**Calculated density of states near the Fermi level, maximum shift of a host atom and outward shift of the neighbours of point defects in crystals that contain silicon**

This section collects the density of states near the Fermi level, maximum shift of a host atom and outward shift of the neighbours of 15 point defects in crystals that contain silicon. Every value was obtained from PBE calculations carried out in Quantum ESPRESSO 7.5.

| crystal | crystal structure | defect | DOS within 0.4 eV of the Fermi level (states/eV per atom) | max. shift of a host atom (Å) | mean outward shift of neighbours (Å) |
|---|---|---|---|---|---|
| Si5C | C2/m | Si vacancy (site 4 of 5), cell of 23 atoms | 0.2 | 1.61 | -0.49 |
| Si4Ge3C | P-43m | C-on-Ge antisite, cell of 32 atoms | 0.1 | 0.37 | -0.37 |
| Si2GeC | P-4m2 | C vacancy, −1% biaxial strain in the (001) plane, cell of 31 atoms | 0.3 | 0.33 | -0.20 |
| SiGe2Pb3 | P3m1 | Ge-on-Pb antisite (next to 1 Ge and 3 Si), cell of 24 atoms | 0.2 | 0.23 | -0.20 |
| TiNbSi4 | Amm2 | Ti vacancy, cell of 29 atoms | 0.3 | 0.18 | -0.11 |
| W2SiGe | Pmm2 | W vacancy (next to 4 Ge and 2 Si), cell of 31 atoms | 0.5 | 0.16 | -0.13 |
| Ti3NbSi4 | Pmmm | Ti vacancy (site 3 of 3), cell of 31 atoms | 0.6 | 0.16 | -0.09 |
| SrPtSi | P2_13 | Sr vacancy, cell of 23 atoms | 0.4 | 0.14 | -0.02 |
| NiSi2 | fluorite | Ni-on-Si antisite, cell of 24 atoms | 0.3 | 0.12 | 0.10 |
| BaIn4Si3 | P4/mmm | In-on-Si antisite (8-fold site), cell of 32 atoms | 0.5 | 0.12 | 0.11 |
| WMoSi2 | P-6m2 | Si vacancy, cell of 35 atoms | 0.5 | 0.10 | -0.01 |
| MoSiGe | I4mm | Ge-on-Mo antisite, cell of 27 atoms | 0.3 | 0.08 | 0.07 |
| Al2Si | CdI2 type | Al-on-Si antisite, cell of 27 atoms | 0.4 | 0.06 | -0.01 |
| CaAl2Si2 | P-3m1 | Ca vacancy, +1% biaxial strain in the (0001) plane, cell of 29 atoms | 0.2 | 0.05 | -0.04 |
| Nb3Si | Pm-3n | Si vacancy, cell of 31 atoms | 1.1 | 0.04 | 0.04 |

The outward shift of the neighbours ranges from -0.49 Å for the Si vacancy in Si5C to 0.11 Å for the In-on-Si antisite in BaIn4Si3. The maximum shift of a host atom and the outward shift of the neighbours broadly move in opposite directions. Where the maximum shift of a host atom is larger, the outward shift of the neighbours is usually smaller. The trend does not hold for every pair. For the Ni-on-Si antisite in NiSi2 the maximum shift of a host atom is 0.12 Å, larger than the 0.05 Å of the Ca vacancy in CaAl2Si2, but the outward shift of the neighbours of the Ni-on-Si antisite in NiSi2 is 0.10 Å, which is larger than the -0.04 Å found for the Ca vacancy in CaAl2Si2. Separating the table into the 3 crystals that contain carbon and the rest gives mean values of the outward shift of the neighbours of -0.35 Å and -0.02 Å respectively.